Mean nearest-neighbour distances of crystals of space group Ibam: calculated values

Below, 10 crystals of space group Ibam are listed together with their mean nearest-neighbour distances, which were obtained from PET-OMat-S calculations in UPET. Unlike the other columns, the mean atomic mass follows directly from the formula.

```
crystal	mean atomic mass (u)	mean nearest-neighbour distance (Å)
Hf	178.5	3.02
Ba2ZnBi2	151.6	3.11
Rb2MnTe2	96.2	3.16
K2ZnTe2	79.8	3.05
Lu2Ni3Si5	66.6	2.38
Sr2ZnP2	60.5	2.74
Na2MgSe2	45.6	2.71
ZnSiO3	28.3	1.70
Na3CuO2	27.4	2.12
YB3O6	21.7	1.49
```

The largest mean nearest-neighbour distance in the table is found for Rb2MnTe2 (3.16 Å), the smallest for YB3O6 (1.49 Å). A tendency is seen for the mean atomic mass to rise with the mean nearest-neighbour distance: a larger mean nearest-neighbour distance mostly goes with a higher mean atomic mass.

One exception is given by Rb2MnTe2, whose mean nearest-neighbour distance (3.16 Å) is larger than that of Hf (3.02 Å) while its mean atomic mass (96.2 u) is lower than that of Hf (178.5 u). The mean nearest-neighbour distance of Ba2ZnBi2, 3.11 Å, is close to that of K2ZnTe2, 3.05 Å. The mean atomic mass, however, is 151.6 u for Ba2ZnBi2 and 79.8 u for K2ZnTe2.